# Table of maximum zone-centre phonon frequency without LO shift and volume per atom for crystals of two elements

This section reports maximum zone-centre phonon frequency without LO shift and volume per atom of 6 crystals of two elements, computed with CHGNet 0.3.0 in the chgnet package.

| crystal | max. phonon at Γ, no LO shift (cm⁻¹) | volume per atom (Å³) |
|---|---|---|
| InAs (Pa-3) | 156 | 27.0 |
| Si3Sn (R3m) | 320 | 23.9 |
| IrMo3 (Pm-3n) | 171 | 15.5 |
| FePd3 (Cu3Au type) | 167 | 14.6 |
| AlNi (CsCl type) | 145 | 12.0 |
| TaB2 (P6/mmm) | 626 | 9.3 |

At the upper end of the volume per atom range is InAs with 27.0 Å³. At the lower end is TaB2 with 9.3 Å³. The volume per atom and the maximum zone-centre phonon frequency without LO shift show no consistent trend with respect to each other here.